# Minimum direct gaps of crystals of two elements

Below are the minimum direct gaps of 14 crystals of two elements. The values come from PBE+D3 calculations done in SIESTA, not from measurement. Before these calculations, the structures had been relaxed with PBE. The column with the mean atomic mass needs no calculation, since the formula fixes it.

```
crystal  structure  mean atomic mass (u)  minimum direct gap (eV)
Ge3N4        Fd-3m                    39                    1.854
In2O3         R-3c                    56                    0.988
Si3N4        Fd-3m                    20                    3.303
SnO2        P3_221                    50                    1.917
SiO2           I-4                    20                    6.139
MgH2        rutile                     9                    4.570
AlN       wurtzite                    20                    4.170
La2O3        P-3m1                    65                    3.986
GaN       wurtzite                    42                    1.764
Ge3N4        I-43d                    39                    1.538
Ga2S3           Cc                    47                    1.638
Ge3N4         P31c                    39                    1.947
Al2O3         R-3c                    20                    5.726
RbGa3        I-4m2                    74                    0.296
```

Of all entries, SiO2 has the largest minimum direct gap (6.139 eV), while RbGa3 has the smallest (0.296 eV). In most cases, the crystal with the higher mean atomic mass has the smaller minimum direct gap. Compare La2O3 and Ge3N4 (I-43d): La2O3 has a higher mean atomic mass, 65 u against 39 u, and still its minimum direct gap of 3.986 eV is larger than the 1.538 eV of Ge3N4 (I-43d). The 3 crystals that contain gallium have a mean minimum direct gap of 1.233 eV, the others one of 3.285 eV.